**Results on lattice parameter a, formation energy and degree of spin polarisation near the Fermi level for crystals of space group P4/mmm that contain oxygen**

Calculations with the unnamed code at the PBEsol level have now been completed for 11 crystals of space group P4/mmm that contain oxygen, and the table gives their lattice parameter a, formation energy and degree of spin polarisation near the Fermi level.

| crystal | a (Å) | formation energy (eV/atom) | degree of spin polarisation (%) |
|---|---|---|---|
| VPb2AsO6 | 3.8659 | -1.493 | 63.2 |
| La2TiFeO6 | 3.8690 | -2.913 | 64.9 |
| Ca2VSnO6 | 3.8992 | -2.429 | 87.1 |
| ZnFeO2 | 2.9830 | -1.041 | 94.9 |
| Ca2TiVO6 | 3.7961 | -2.991 | 38.8 |
| Ca2HfVO6 | 3.9531 | -2.970 | 82.0 |
| Mn4Co4CO | 3.7123 | -0.041 | 32.9 |
| Ca2TiCrO6 | 3.7820 | -2.812 | 93.6 |
| Ca2ZrVO6 | 3.9666 | -2.935 | 80.4 |
| ZrRu2PbO6 | 3.8241 | -1.258 | 40.7 |
| VPb2SbO6 | 3.9659 | -1.536 | 81.7 |

Among these crystals, ZnFeO2 has the highest degree of spin polarisation near the Fermi level (94.9 %) and Mn4Co4CO the lowest (32.9 %). As far as this table goes, knowing the degree of spin polarisation near the Fermi level says little about the lattice parameter a. For Ca2TiVO6 38.8 %, Ca2ZrVO6 80.4 %, Ca2HfVO6 82.0 %, the degree of spin polarisation near the Fermi level increases steadily as one element moves down its group. Some of these crystals exist only on paper, and calculations like these do not tell whether all of them can be made.